We calculated density, band gap and volume per atom for 10 crystals that contain lithium with rSCAN, running GPAW. The values follow.

```
crystal      structure  density (g/cm³)  band gap (eV)  volume per atom (Å³)
Li2Pt         P6_3/mmc              8.5           0.00                13.621
LiAg         CsCl type              6.1           0.00                15.648
LiZnSb    half-Heusler              5.0           1.21                21.293
LiBeSb          P4/nmm              4.2           0.92                18.161
Li4BiH4           I4/m              4.0           0.00                11.110
LiBr         rock salt              3.5           5.79                20.655
SrLi4TeC           R3m              3.3           0.17                18.154
LiBr          wurtzite              2.9           5.54                25.203
Li4RhH4           I4/m              2.8           0.00                 8.909
LiCl         rock salt              2.1           7.23                16.690
```

As a rule, though not in every case, the crystals with a larger volume per atom also have a larger band gap. The tendency fails for LiZnSb and LiCl: volume per atom 21.293 Å³ against 16.690 Å³, band gap 1.21 eV against 7.23 eV. The crystal with the larger volume per atom, LiZnSb, has the smaller band gap.